Calculated with PBEsol in VASP 6.6.1, the formation energy, volume per atom, band gap and effective electron mass of 9 crystals of space group Cmce are listed here.

```
crystal  formation energy (eV/atom)  volume per atom (Å³)  band gap (eV)  electron mass (mₑ)
Na2Te3                      -0.5248                30.368          0.355               0.180
WS3                         -0.3424                24.490          0.638               0.374
LaSeO                       -2.6611                20.256          0.419               0.456
LaSO                        -2.7338                18.846          1.374               0.632
Ba2BeO3                     -2.7171                15.207          2.903               0.651
Sr2SnO4                     -2.5073                14.833          2.975               0.391
SrSiN2                      -1.3315                13.609          2.568               0.416
KBeN                        -0.5720                13.504          1.502               0.402
MgHfO3                      -3.2406                11.888          3.258               0.558
```

Ba2BeO3 has the largest effective electron mass in the table, 0.651 mₑ. The smallest belongs to Na2Te3, with 0.180 mₑ. As a rule, though not in every case, the crystals with a higher formation energy have a smaller effective electron mass. Ba2BeO3 and MgHfO3 go against this tendency. The formation energy of Ba2BeO3 is -2.7171 eV/atom and that of MgHfO3 is -3.2406 eV/atom, but the effective electron mass of Ba2BeO3, 0.651 mₑ, is larger than that of MgHfO3, 0.558 mₑ. The effective electron mass averages 0.538 mₑ among the 5 crystals that contain oxygen and 0.343 mₑ among the rest.